Maximum atomic spin moments for a set of crystals of two elements

Using VASP 6.6.1 at the MS2 level, we obtained the maximum atomic spin moments of 18 crystals of two elements, as listed below. For the geometries, we relied on an earlier relaxation with PBE. The column of mean atomic masses follows from the composition alone and required no calculation.

| crystal | mean atomic mass (u) | max. spin moment of an atom (μB) |
|---|---|---|
| NiIr (Fd-3m) | 125.5 | 0.846 |
| AlCo (R-3m) | 43.0 | 0.922 |
| NiAg (R-3m) | 83.3 | 1.013 |
| TiSn (P-3m1) | 83.3 | 1.055 |
| VO2 (rutile) | 27.6 | 1.108 |
| FeB (Pnma) | 33.3 | 1.257 |
| VSe (NiAs type) | 65.0 | 2.418 |
| FeNi (R-3m) | 57.3 | 2.744 |
| FeCo3 (Cu3Au type) | 58.2 | 2.776 |
| FeNi (CsCl type) | 57.3 | 2.932 |
| FeCo (CsCl type) | 57.4 | 2.953 |
| Mn5Si3 (P6_3/mcm) | 44.9 | 3.124 |
| FePt2 (P-3m1) | 148.7 | 3.167 |
| FePt3 (Cu3Au type) | 160.3 | 3.421 |
| MnZn (CsCl type) | 60.2 | 3.676 |
| MnS (NiAs type) | 43.5 | 4.245 |
| MnSe (NiAs type) | 67.0 | 4.293 |
| MnO (R-3m) | 35.5 | 4.432 |

The mean atomic mass and the maximum atomic spin moment do not appear to be related in any systematic way here. A mean maximum atomic spin moment of 3.954 μB is found for the 5 crystals that contain manganese, and one of 2.047 μB for all others.